## Hydrogen interstitials and their maximum shift of a host atom and maximum gap near the Fermi level

This table collects maximum shift of a host atom and maximum gap near the Fermi level for 15 hydrogen interstitials, each calculated with r2SCAN in the unnamed plane-wave code.

```
crystal	crystal structure	defect	max. shift of a host atom (Å)	max. gap near the Fermi level (eV)
MgSiO3	R-3	H interstitial, cell of 41 atoms	0.59	6.04
YSc2Ga2N5	R-3m	H interstitial, cell of 31 atoms	0.28	1.44
Ga3Sb2As	Imm2	H interstitial, cell of 31 atoms	0.52	0.38
Al2SbAs	R3m	H interstitial, cell of 29 atoms	0.48	1.01
SiC	wurtzite	H interstitial, cell of 49 atoms	0.04	2.27
BaSrBiCl	P4/mmm	H interstitial, cell of 33 atoms	0.40	0.22
MgZn2O3	P3m1	H interstitial, cell of 37 atoms	0.79	1.67
Sc2AlIn2N5	R3m	H interstitial, cell of 41 atoms	0.35	2.24
AlN	wurtzite	H interstitial, cell of 49 atoms	0.04	2.42
ScAl3C3	P6_3/mmc	H interstitial, cell of 57 atoms	0.38	0.31
Al4Ga4As3P5	Cm	H interstitial, cell of 33 atoms	0.39	1.17
ScGa3C3	P6_3/mmc	H interstitial, cell of 57 atoms	0.14	0.57
CaMo2PbO8	I-4	H interstitial, cell of 25 atoms	0.54	1.81
SiGe9	I-4	H interstitial, cell of 41 atoms	0.44	0.40
In4Te5S	Cm	H interstitial, cell of 31 atoms	0.36	0.85
```

The maximum shift of a host atom and the maximum gap near the Fermi level of these crystals vary independently, as far as the table shows. The 3 crystals that contain oxygen have a mean maximum shift of a host atom of 0.64 Å, the others one of 0.32 Å.